### On the volume per atom, maximum atomic spin moment and density of crystals that contain iron

Using VASP 6.6.1 with r2SCAN, the volume per atom, maximum atomic spin moment and density were computed for 10 crystals that contain iron. The table below summarises the results.

```json
[
  {"crystal": "LiFeO2 (I4_1/amd)", "volume per atom (Å³)": 8.9, "max. spin moment of an atom (μB)": 4.14, "density (g/cm³)": 4.43},
  {"crystal": "Ba2TaFeO6 (P4/mmm)", "volume per atom (Å³)": 13.5, "max. spin moment of an atom (μB)": 3.99, "density (g/cm³)": 7.48},
  {"crystal": "FeNi2O4 (spinel)", "volume per atom (Å³)": 9.6, "max. spin moment of an atom (μB)": 3.82, "density (g/cm³)": 5.89},
  {"crystal": "FeWO4 (P2/c)", "volume per atom (Å³)": 11.0, "max. spin moment of an atom (μB)": 3.71, "density (g/cm³)": 7.65},
  {"crystal": "KFeSe2 (C2/c)", "volume per atom (Å³)": 28.0, "max. spin moment of an atom (μB)": 3.38, "density (g/cm³)": 3.75},
  {"crystal": "Mn3Fe3SbP2 (P-6)", "volume per atom (Å³)": 12.7, "max. spin moment of an atom (μB)": 3.24, "density (g/cm³)": 7.47},
  {"crystal": "Fe3B (Pnma)", "volume per atom (Å³)": 9.9, "max. spin moment of an atom (μB)": 2.69, "density (g/cm³)": 7.44},
  {"crystal": "FeSn (P6/mmm)", "volume per atom (Å³)": 18.4, "max. spin moment of an atom (μB)": 2.58, "density (g/cm³)": 7.90},
  {"crystal": "Fe3C (Pnma)", "volume per atom (Å³)": 9.6, "max. spin moment of an atom (μB)": 2.52, "density (g/cm³)": 7.74},
  {"crystal": "ThFeB4 (Cmmm)", "volume per atom (Å³)": 10.7, "max. spin moment of an atom (μB)": 2.17, "density (g/cm³)": 8.57}
]
```

No clear relation between the maximum atomic spin moment and the volume per atom was apparent in this table. No crystal in the table exceeded KFeSe2 in volume per atom (28.0 Å³), and none fell below LiFeO2 (8.9 Å³).